Band gap and volume per atom of crystals that contain calcium

The following band gap and volume per atom values were obtained from VASP calculations with LDA. The set comprised 10 crystals that contain calcium.

<table>
<tr><th>crystal</th><th>band gap (eV)</th><th>volume per atom (Å³)</th></tr>
<tr><td>CaSe (NiAs type)</td><td>1.9</td><td>24.78</td></tr>
<tr><td>CaAlSiH (P3m1)</td><td>0.1</td><td>16.19</td></tr>
<tr><td>SrCa (WC type)</td><td>0.0</td><td>43.58</td></tr>
<tr><td>CaMg (P4/mmm)</td><td>0.0</td><td>28.62</td></tr>
<tr><td>SrCa3 (Fm-3m)</td><td>0.0</td><td>39.49</td></tr>
<tr><td>SrCa3 (Cu3Au type)</td><td>0.0</td><td>40.56</td></tr>
<tr><td>Ca3Mg (P-6m2)</td><td>0.0</td><td>34.20</td></tr>
<tr><td>CaPb (P4/mmm)</td><td>0.0</td><td>27.40</td></tr>
<tr><td>CaMg (R-3m)</td><td>0.0</td><td>29.91</td></tr>
<tr><td>CaZn (rock salt)</td><td>0.0</td><td>26.18</td></tr>
</table>

The largest volume per atom in the table belonged to SrCa, at 43.58 Å³, and the smallest to CaAlSiH, at 16.19 Å³. In most cases, the crystals with the larger volume per atom showed the smaller band gap. Against the tendency, CaSe shows a larger volume per atom than CaAlSiH (24.78 Å³ vs. 16.19 Å³), while its band gap is larger (1.9 eV vs. 0.1 eV). A mean volume per atom of 41.21 Å³ was found for the 3 crystals that contain strontium, compared with 26.75 Å³ for the remainder. Band gaps from LDA tended to fall short of measured gaps.